### On the density and volume per atom of crystals that contain germanium

Calculations with CHGNet 0.3.0 in the chgnet package were made for 8 crystals that contain germanium, and the density and volume per atom obtained from them are listed below. The mean atomic mass was not a result of the calculations. It followed directly from the formula.

\begin{tabular}{lrrrr}
\hline
crystal & structure & density (g/cm³) & volume per atom (Å³) & mean atomic mass (u) \\
\hline
SiGe2 & Imm2 & 4.2 & 22.7 & 57.8 \\
Si4Ge & R3m & 2.9 & 21.0 & 37.0 \\
Zr3WSi5Ge3 & P2 & 6.8 & 16.5 & 68.0 \\
BaMnGe & P4/nmm & 4.8 & 30.5 & 88.3 \\
SiGe & Imm2 & 3.6 & 23.2 & 50.4 \\
TaW2Si4Ge2 & Cm & 10.1 & 14.8 & 89.6 \\
TiPdGe & P-62m & 7.9 & 15.9 & 75.6 \\
AlMoGe & P3\_212 & 7.1 & 15.3 & 65.2 \\
\hline
\end{tabular}

The values of the volume per atom spanned the range between TaW2Si4Ge2, with 14.8 Å³, and BaMnGe, with 30.5 Å³. As a tendency, the density decreased across the table as the volume per atom increased.

This did not hold for BaMnGe and Si4Ge. The volume per atom of BaMnGe was larger (30.5 Å³ against 21.0 Å³), while its density was higher (4.8 g/cm³ against 2.9 g/cm³). The larger volume per atom of BaMnGe did not make it the less dense crystal. Its atoms had a mean mass of 88.3 u, while those of Si4Ge had 37.0 u, and this difference in mass more than made up for the difference in volume.